Values of density of states near the Fermi level and Fermi velocity for a set of crystals of two elements

Here are 17 crystals of two elements with their density of states near the Fermi level and Fermi velocity, calculated with PBE+rVV10L using VASP. These calculations start from structures that had already been relaxed with PBE. The mean atomic mass in the table is not a calculated result. It follows directly from the formula.

| crystal | structure | mean atomic mass (u) | DOS within 0.2 eV of the Fermi level (states/eV per atom) | mean Fermi velocity (×10⁵ m/s) |
|---|---|---|---|---|
| VN | NiAs type | 32.5 | 0.5 | 2.6 |
| ScSb | rock salt | 83.4 | 0.2 | 6.6 |
| MgAl | R-3m | 25.6 | 0.4 | 12.0 |
| NiBi | NiAs type | 133.8 | 0.7 | 5.9 |
| MoN | NiAs type | 55.0 | 0.5 | 6.9 |
| TaNb | Cmmm | 136.9 | 1.4 | 5.2 |
| WMo | Cmmm | 139.9 | 0.5 | 7.6 |
| WMo | R-3m | 139.9 | 0.8 | 6.6 |
| MoN | WC type | 55.0 | 0.6 | 6.2 |
| AgAu | R-3m | 152.4 | 0.3 | 13.1 |
| TiS | NiAs type | 40.0 | 0.6 | 2.7 |
| TiN | rock salt | 30.9 | 0.4 | 7.0 |
| InAu | P4/mmm | 155.9 | 0.3 | 11.6 |
| WMo | P2_1/m | 139.9 | 0.5 | 7.2 |
| WN | WC type | 98.9 | 0.5 | 7.0 |
| CoCu | R-3m | 61.2 | 0.9 | 3.5 |
| HfN | rock salt | 96.2 | 0.3 | 10.6 |

Crystals with a higher density of states near the Fermi level mostly have a lower Fermi velocity, though not in every case. WMo (R-3m) doesn't follow this. Its density of states near the Fermi level is higher than that of VN (0.8 states/eV per atom against 0.5 states/eV per atom), yet its Fermi velocity, 6.6 ×10⁵ m/s, is higher than the 2.6 ×10⁵ m/s of VN. Looking at Fermi velocity, AgAu comes out highest at 13.1 ×10⁵ m/s and VN lowest at 2.6 ×10⁵ m/s.